A table of calculated elastic constant C33, minimum optical phonon frequency, shear modulus and elastic constant C12 for crystals of four elements

We calculated the elastic constant C33, minimum optical phonon frequency, shear modulus and elastic constant C12 of 19 crystals of four elements with PET-OMat-S, using UPET 0.3.1, and collected the results in the table below.

\begin{tabular}{lrrrr}
\hline
crystal & C33 (GPa) & min. optical phonon at Γ (cm⁻¹) & shear modulus (GPa) & C12 (GPa) \\
\hline
TaAlSiC (R3m) & 289.52 & 154 & 82.97 & 110.28 \\
Li2IrMoO6 (R3) & 241.31 & 140 & 93.39 & 64.92 \\
TiCo3Rh3Mo (P4mm) & 332.53 & 140 & 126.61 & 166.75 \\
FeCoNi5Pt (P4/mmm) & 255.72 & 116 & 91.91 & 146.04 \\
KTaSO2 (P4mm) & 59.45 & 113 & 38.86 & 71.64 \\
Ti2TaSiC4 (P3m1) & 225.42 & 94 & 65.56 & 124.69 \\
CaMgTa2N4 (I-4m2) & 420.91 & 90 & 138.21 & 108.20 \\
CeAl3NiPd (P6\_3/mmc) & 208.00 & 76 & 64.16 & 55.44 \\
Ba2Cu3As2O2 (I4/mmm) & 73.55 & 71 & 37.98 & 40.10 \\
Cr2WMoN4 (P3m1) & 699.86 & 61 & 187.60 & 149.39 \\
Si2Ge3Sn2C (R3m) & 138.86 & 35 & 16.24 & 57.57 \\
Zn2AlAuTe4 (I-42m) & 59.07 & 29 & 19.40 & 36.79 \\
Zn3Cd2Te2S3 (R3m) & 95.72 & 28 & 19.52 & 34.74 \\
MnCdAsCl (R3m) & 45.50 & 25 & 7.81 & 32.03 \\
V2CuAuSe4 (P-6m2) & 283.52 & 24 & 25.31 & 20.24 \\
Cd4Hg2Se3S3 (P3m1) & 78.99 & 19 & 15.41 & 39.49 \\
BaNa2NCl (P4/mmm) & 66.05 & -28 & 19.80 & 16.57 \\
Hf2Nb2VN5 (I4/mmm) & 535.64 & -114 & 124.39 & 244.27 \\
Ba2VPO6 (P4/mmm) & 159.36 & -590 & 79.26 & 88.30 \\
\hline
\end{tabular}

A higher shear modulus was, as a rule, accompanied by a higher elastic constant C12. One deviation concerned Li2IrMoO6 and Ti2TaSiC4. Although Li2IrMoO6 had the higher shear modulus, with 93.39 GPa against 65.56 GPa, its elastic constant C12 (64.92 GPa) was lower than that of Ti2TaSiC4 (124.69 GPa). V2CuAuSe4 and Si2Ge3Sn2C formed a further exception: the shear modulus of V2CuAuSe4 was higher (25.31 GPa against 16.24 GPa), whereas its elastic constant C12 was lower (20.24 GPa against 57.57 GPa). Of the crystals listed, Hf2Nb2VN5 had the highest elastic constant C12 (244.27 GPa) and BaNa2NCl the lowest (16.57 GPa). Imaginary phonon frequencies were listed as negative values in the table, and their presence showed that the structure was unstable in the form considered.